Table of distance to the site's neighbours, substitution energy and change in volume per atom for point defects in crystals that contain sulfur

For 9 point defects in crystals that contain sulfur, the distance to the site's neighbours, substitution energy and change in volume per atom were calculated with r2SCAN using VASP 6.6.1, and the results are collected below.

| crystal | crystal structure | defect | mean distance to neighbours (Å) | substitution energy (eV) | change in volume (%) |
|---|---|---|---|---|---|
| HgS | zinc blende | Pt-doped, cell of 32 atoms | 2.355 | 1.39 | −1.41 |
| CuAsS | Pnma | Si-doped, cell of 24 atoms | 2.332 | −0.20 | −1.01 |
| TaBiSN2 | P-6m2 | Cd-doped, cell of 30 atoms | 2.355 | −0.60 | −0.81 |
| Ni3S4 | Fd-3m | Mn-doped, cell of 28 atoms | 2.098 | 0.24 | −0.21 |
| Zn3BeS4 | P3m1 | P-doped, cell of 32 atoms | 2.243 | 2.97 | 0.09 |
| MgCdS2 | P4/mmm | P-doped, cell of 32 atoms | 2.653 | 2.92 | 0.17 |
| Zn2CdS3 | P3m1 | Sb-doped, cell of 24 atoms | 2.698 | 3.15 | 1.23 |
| Cd4Se3S | P3m1 | Te-doped, cell of 32 atoms | 2.782 | 0.54 | 1.29 |
| ScAl2InS6 | R3 | Hg-doped, cell of 40 atoms | 2.930 | 4.02 | 2.06 |

Values of distance to the site's neighbours range from 2.098 Å for Mn-doped Ni3S4 to 2.930 Å for Hg-doped ScAl2InS6. A larger distance to the site's neighbours mostly goes with a larger change in volume per atom, though not in every case. The trend does not hold for Pt-doped HgS and Mn-doped Ni3S4, among others: Pt-doped HgS has the larger distance to the site's neighbours of the two (2.355 Å against 2.098 Å) but a smaller change in volume per atom (−1.41 % against −0.21 %). A mean distance to the site's neighbours of 2.711 Å holds for the 3 crystals that contain cadmium, compared with 2.385 Å for the remaining ones. All defects are treated as neutral. Their energies are given for exchange of atoms with the pure elements.